**Table of volume per atom and formation energy for crystals that contain copper**

For 12 crystals that contain copper, we calculated the volume per atom and formation energy with SevenNet-l3i5 in SevenNet 0.13.0, and the results are collected below. The column for mean atomic mass is derived from the formula alone and is not a calculated result.

```
crystal	structure	volume per atom (Å³)	formation energy (eV/atom)	mean atomic mass (u)
NaLiCu2O4	P-1	11.0	-1.0283	27.6
Cu3N	P6_322	11.2	0.4183	51.2
LiCuO	Cmcm	13.1	-1.1031	28.8
SrCu2O3	Pmmn	13.6	-1.3334	43.8
Al3Cu3Ir2	P-6m2	14.9	-0.3690	82.0
HfCu2P2	P-3m1	15.4	-0.6288	73.5
CrCuS2	R3m	16.4	-0.5407	44.9
Ga2Cu	P4/mmm	16.8	-0.0154	67.7
MnCuSb	I-4m2	18.8	0.0638	80.1
AlCuGeAs2	Pmmm	20.7	0.1904	62.6
FeCu2GeSe4	I-42m	22.2	-0.2389	71.4
ZnCu2GeTe3Se	P1	26.5	-0.2374	90.9
```

In this set, NaLiCu2O4 has the smallest volume per atom, at 11.0 Å³, and ZnCu2GeTe3Se the largest volume per atom, at 26.5 Å³. Broadly speaking, crystals whose mean atomic mass is higher mostly have a larger volume per atom too. Comparing Al3Cu3Ir2 and AlCuGeAs2 shows an exception. The mean atomic mass is higher for Al3Cu3Ir2 (82.0 u) than for AlCuGeAs2 (62.6 u). The volume per atom, however, is smaller for Al3Cu3Ir2 (14.9 Å³) than for AlCuGeAs2 (20.7 Å³). Of the crystals in the table, 3 contain germanium. Their mean volume per atom is 23.1 Å³, while that of the others is 14.6 Å³.